## Calculated distance to the site's neighbours and gap between filled and empty levels of point defects in crystals that contain silicon

We calculated the distance to the site's neighbours and gap between filled and empty levels of 10 point defects in crystals that contain silicon with HSE06 in the unnamed code and give the results in the table.

| crystal | crystal structure | defect | mean distance to neighbours (Å) | gap between filled and empty levels (eV) |
|---|---|---|---|---|
| SiC | R3m | 14.3% Sb | 2.13 | 0.000 |
| Si3N4 | P6_3/m | 16.7% Nb | 1.97 | 0.000 |
| CuAgHgSiSe4 | I-4 | Zn-doped, cell of 32 atoms | 2.56 | 1.048 |
| MgSiN2 | Pna2_1 | 12.5% Sb | 2.40 | 1.190 |
| ZnAg2SiO4 | Pc | Hg-doped, cell of 32 atoms | 2.21 | 1.891 |
| SiO2 | C2/c | H-doped, cell of 24 atoms | 1.72 | 2.034 |
| Si2N2O | Cmc2_1 | W-doped, cell of 60 atoms | 1.94 | 2.718 |
| HfSiO4 | I4_1/amd | Pd-doped, cell of 48 atoms | 1.86 | 2.757 |
| In2Si2O7 | C2/m | Sb-doped, cell of 55 atoms | 2.28 | 3.288 |
| Ca2SiO4 | I4/mmm | 2.78% Se | 2.21 | 5.182 |

The gaps between filled and empty levels do not follow the distances to the site's neighbours in any clear way in these data. Taking only the 6 crystals that contain oxygen, the mean gap between filled and empty levels comes to 2.978 eV, against 0.559 eV for the remaining ones.